## Formation energy and density of states near the Fermi level of crystals of space group P4/mmm

We calculated the formation energy and density of states near the Fermi level of 14 crystals of space group P4/mmm with r2SCAN, using the unnamed code. The results are shown in the table below. We should add that whether every one of these crystals can be made is not something these calculations reveal. Some of them are only on paper.

<table>
<tr><th>crystal</th><th>formation energy (eV/atom)</th><th>DOS within 0.2 eV of the Fermi level (states/eV per atom)</th></tr>
<tr><td>TaSn2BiO6</td><td>−1.43</td><td>0.2</td></tr>
<tr><td>SrLaFe2O5</td><td>−2.49</td><td>0.2</td></tr>
<tr><td>Sr2HfTaO6</td><td>−3.35</td><td>0.2</td></tr>
<tr><td>NaSc2AgTe4</td><td>−1.00</td><td>0.2</td></tr>
<tr><td>SrCaNb2O6</td><td>−3.03</td><td>0.2</td></tr>
<tr><td>AlRuBi2O6</td><td>−1.47</td><td>0.3</td></tr>
<tr><td>Zn3Ni</td><td>−0.12</td><td>0.4</td></tr>
<tr><td>AuPdSn4</td><td>−0.19</td><td>0.4</td></tr>
<tr><td>Mg2TaPt3</td><td>−0.82</td><td>0.4</td></tr>
<tr><td>La2GaIn</td><td>−0.63</td><td>0.5</td></tr>
<tr><td>Rb4Cd2CS2</td><td>−0.03</td><td>0.6</td></tr>
<tr><td>Nb3In</td><td>−0.09</td><td>0.6</td></tr>
<tr><td>Ta2NbMo3</td><td>−0.18</td><td>0.6</td></tr>
<tr><td>Sc5NiAg4</td><td>−0.31</td><td>0.7</td></tr>
</table>

Comparing any two crystals in the table, the one with the higher density of states near the Fermi level will usually have the higher formation energy too. This is a general pattern rather than a rule without exceptions. We can see an exception when we compare Sc5NiAg4 with Zn3Ni. Sc5NiAg4 has the higher density of states near the Fermi level (0.7 states/eV per atom against 0.4 states/eV per atom), and yet its formation energy of −0.31 eV/atom is lower than the −0.12 eV/atom of Zn3Ni. Among these crystals, the formation energy is highest for Rb4Cd2CS2, where it reaches −0.03 eV/atom. It is lowest for Sr2HfTaO6, at −3.35 eV/atom.